Density of states near the Fermi level, outward shift of the neighbours, maximum shift of a host atom and defect formation energy of point defects in crystals that contain selenium

For 10 point defects in crystals that contain selenium, I ran PBE+D3(BJ) calculations in the unnamed plane-wave code and collected the density of states near the Fermi level, outward shift of the neighbours, maximum shift of a host atom and defect formation energy in the table below.

```json
[
  {"crystal": "Hf3TaTeSe7", "crystal structure": "P3m1", "defect": "Se vacancy (site 2 of 7), cell of 35 atoms", "DOS within 0.4 eV of the Fermi level (states/eV per atom)": 0.292, "mean outward shift of neighbours (Å)": 0.403, "max. shift of a host atom (Å)": 0.4, "defect formation energy (eV)": 2.7},
  {"crystal": "GeSeS", "crystal structure": "P-3m1", "defect": "S vacancy, cell of 53 atoms", "DOS within 0.4 eV of the Fermi level (states/eV per atom)": 0.271, "mean outward shift of neighbours (Å)": 0.263, "max. shift of a host atom (Å)": 0.3, "defect formation energy (eV)": 1.4},
  {"crystal": "TaW2SnSe3S5", "crystal structure": "P3m1", "defect": "Se vacancy (next to 3 Ta), cell of 47 atoms", "DOS within 0.4 eV of the Fermi level (states/eV per atom)": 0.258, "mean outward shift of neighbours (Å)": 0.160, "max. shift of a host atom (Å)": 0.4, "defect formation energy (eV)": 2.5},
  {"crystal": "Nb2W2Se7S", "crystal structure": "P3m1", "defect": "Se vacancy (site 4 of 7), cell of 47 atoms", "DOS within 0.4 eV of the Fermi level (states/eV per atom)": 0.336, "mean outward shift of neighbours (Å)": 0.149, "max. shift of a host atom (Å)": 0.3, "defect formation energy (eV)": 2.5},
  {"crystal": "TaMoSe4", "crystal structure": "P-6m2", "defect": "Se-on-Mo antisite, cell of 24 atoms", "DOS within 0.4 eV of the Fermi level (states/eV per atom)": 0.513, "mean outward shift of neighbours (Å)": 0.099, "max. shift of a host atom (Å)": 0.2, "defect formation energy (eV)": 4.4},
  {"crystal": "VWSeS3", "crystal structure": "P3m1", "defect": "V vacancy, cell of 23 atoms", "DOS within 0.4 eV of the Fermi level (states/eV per atom)": 0.365, "mean outward shift of neighbours (Å)": 0.087, "max. shift of a host atom (Å)": 0.1, "defect formation energy (eV)": 5.4},
  {"crystal": "NbWSe4", "crystal structure": "P-6m2", "defect": "Nb vacancy, cell of 53 atoms", "DOS within 0.4 eV of the Fermi level (states/eV per atom)": 0.355, "mean outward shift of neighbours (Å)": 0.032, "max. shift of a host atom (Å)": 0.1, "defect formation energy (eV)": 4.6},
  {"crystal": "TiSe2", "crystal structure": "CdI2 type", "defect": "Ti vacancy, cell of 26 atoms", "DOS within 0.4 eV of the Fermi level (states/eV per atom)": 0.396, "mean outward shift of neighbours (Å)": 0.003, "max. shift of a host atom (Å)": 0.0, "defect formation energy (eV)": 5.5},
  {"crystal": "TaWSe2S2", "crystal structure": "P3m1", "defect": "Se vacancy (next to 3 W), cell of 23 atoms", "DOS within 0.4 eV of the Fermi level (states/eV per atom)": 0.411, "mean outward shift of neighbours (Å)": -0.057, "max. shift of a host atom (Å)": 0.1, "defect formation energy (eV)": 3.4},
  {"crystal": "Sn2TeSeS2", "crystal structure": "P3m1", "defect": "Sn vacancy (site 4 of 4), cell of 35 atoms", "DOS within 0.4 eV of the Fermi level (states/eV per atom)": 0.200, "mean outward shift of neighbours (Å)": -0.141, "max. shift of a host atom (Å)": 1.2, "defect formation energy (eV)": 1.1}
]
```

The Se-on-Mo antisite in TaMoSe4 has the highest density of states near the Fermi level in the table at 0.513 states/eV per atom, and the Sn vacancy in Sn2TeSeS2 the lowest density of states near the Fermi level at 0.200 states/eV per atom. There is a tendency for the maximum shift of a host atom to be smaller where the density of states near the Fermi level is higher. The Se-on-Mo antisite in TaMoSe4 and the V vacancy in VWSeS3 go against this: the density of states near the Fermi level of the Se-on-Mo antisite in TaMoSe4 is higher (0.513 states/eV per atom against 0.365 states/eV per atom), yet its maximum shift of a host atom is larger (0.2 Å against 0.1 Å). Split the table into the 6 crystals that contain sulfur and the others: the mean density of states near the Fermi level is 0.307 states/eV per atom for the first group and 0.389 states/eV per atom for the second.